Calculated values of band gaps for 10 crystals that contain oxygen are collected in the table. The calculations used r2SCAN+rVV10 in VASP 6.6.1. The crystal structures were relaxed beforehand with another method, PBE. Mean atomic masses are taken from the formula and are not results of the calculations.

| crystal | structure | mean atomic mass (u) | band gap (eV) |
|---|---|---|---|
| MgRuO3 | C2/c | 34.7 | 0.00 |
| Pb4Sb2O | I4/mmm | 155.5 | 0.00 |
| Sn4O5 | I4/m | 61.6 | 0.00 |
| ZrNbPb2O6 | P4/mmm | 69.5 | 0.00 |
| MoTeO6 | P4/mmm | 39.9 | 0.31 |
| Li2NbBiO6 | R-3 | 41.2 | 1.55 |
| MgZnO2 | Cm | 30.4 | 2.18 |
| Ba2ZrHfO6 | P4/mmm | 64.0 | 3.73 |
| ZrHfO4 | I4_1/a | 55.6 | 4.81 |
| HfO2 | Pca2_1 | 70.2 | 4.85 |

Comparing the band gap with the mean atomic mass row by row gives no clear pattern. A mean band gap of 4.46 eV belongs to the 3 crystals that contain hafnium. For the remaining crystals it is 0.58 eV.